### Table of volumes per atom for crystals that contain zinc

For 14 crystals that contain zinc I computed the volumes per atom using SevenNet-0 as implemented in SevenNet. The values are collected below. The column with mean atomic mass is taken from the formula, not from any calculation.

| crystal | structure | volume per atom (Å³) | mean atomic mass (u) |
|---|---|---|---|
| Mg3ZnO4 | P2/m | 9.78 | 25.3 |
| ScZn2Al3O8 | R-3m | 10.34 | 27.5 |
| ZnCu2SiO4 | P-3m1 | 10.91 | 35.6 |
| LiZn5O3F5 | R3m | 11.97 | 34.1 |
| ZnCdO2 | P4/mmm | 12.11 | 52.4 |
| Mg3Zn5O8 | P3m1 | 12.34 | 33.0 |
| MgZn2O3 | C222_1 | 12.39 | 33.8 |
| Zn4NiCu | P6/mmm | 13.13 | 64.0 |
| ZnIn6GeN8 | P3m1 | 15.03 | 58.7 |
| ZnAl | Pmma | 16.00 | 46.2 |
| Gd2Zn17 | R-3m | 16.27 | 75.1 |
| Li3ZnSn | R3m | 17.00 | 41.0 |
| Zn6TeSeS4 | R3 | 22.25 | 60.6 |
| ZnSb | Pbca | 25.25 | 93.6 |

The largest volume per atom here belongs to ZnSb, at 25.25 Å³. At the other end is Mg3ZnO4, with 9.78 Å³. There is a tendency for the mean atomic mass to be higher in crystals whose volume per atom is larger, but it does not hold for every pair. An exception I find is Li3ZnSn, whose volume per atom (17.00 Å³) is larger than that of Zn4NiCu (13.13 Å³) while its mean atomic mass (41.0 u) is lower than that of Zn4NiCu (64.0 u). The 7 crystals that contain oxygen have a mean volume per atom of 11.41 Å³, the others one of 17.85 Å³. ZnAl and Gd2Zn17 are almost equal in volume per atom, at 16.00 Å³ and 16.27 Å³. Their mean atomic masses, 46.2 u and 75.1 u, are not.